**Work function and density of states near the Fermi level for a set of films that contain mercury: calculated values**

The following table contains 9 films that contain mercury. For each, the work function and density of states near the Fermi level were computed with PBE in VASP 6.6.1.

| crystal | crystal structure | film | work function (eV) | DOS within 0.2 eV of the Fermi level (states/eV per atom) |
|---|---|---|---|---|
| Sr3Hg2(100) | P4/mbm | 4.6 Å | 2.7 | 0.759 |
| PrHg2(11-20) | P6/mmm | 5.1 Å | 3.6 | 2.505 |
| NaHg2(10-10) | P6/mmm | 17.9 Å | 3.8 | 0.386 |
| Na3In2Hg4(10-10) | – | 14 Å, In at the surface | 3.8 | 0.476 |
| MgHg2(110) | I4/mmm | 11.1 Å | 4.0 | 0.347 |
| InHg(11-20) | – | 7 Å, Hg at the surface | 4.0 | 0.445 |
| ZnHg(010) | – | 11 Å, Zn at the surface | 4.2 | 0.257 |
| FeHgPt2(110) | P4/mmm | 8.1 Å | 4.8 | 0.724 |
| HgPd2Pt(010) | C2/m | 8.7 Å | 4.8 | 1.151 |

At the two ends of the range in density of states near the Fermi level are ZnHg(010), with 0.257 states/eV per atom, and PrHg2(11-20), with 2.505 states/eV per atom. Sorting the crystals by work function does not bring out any consistent trend in the density of states near the Fermi level.